The table below lists the ionisation energy and minimum direct gap of 9 films that contain indium. All values were calculated with PBE+D3(BJ) in GPAW 26.7.0. The crystal structures had been relaxed with PBE before these calculations.

```
crystal           crystal structure    film  ionisation energy (eV)  minimum direct gap (eV)
GaInAsN(11-20)                  R3m   3.7 Å                     5.1                    1.600
Ga2InSb2P(11-20)               P3m1   4.3 Å                     5.0                    1.577
GaInSbP(11-20)                 P3m1   4.3 Å                     5.1                    1.552
Ga3In2P5(100)                  Imm2   8.0 Å                     5.4                    1.446
AlIn2As2P(010)                   Cm   8.4 Å                     5.2                    1.264
InP(10-10)                 wurtzite  14.6 Å                     5.1                    0.891
In3SbAsP(11-20)                P3m1   8.9 Å                     4.9                    0.825
In2PN(11-20)                   P3m1   7.8 Å                     5.3                    0.686
InSb(110)               zinc blende  18.8 Å                     4.5                    0.260
```

There is no discernible relation between the ionisation energy and the minimum direct gap in these data. A mean ionisation energy of 4.9 eV is found for the 4 crystals that contain antimony. The rest of the table gives a mean of 5.2 eV.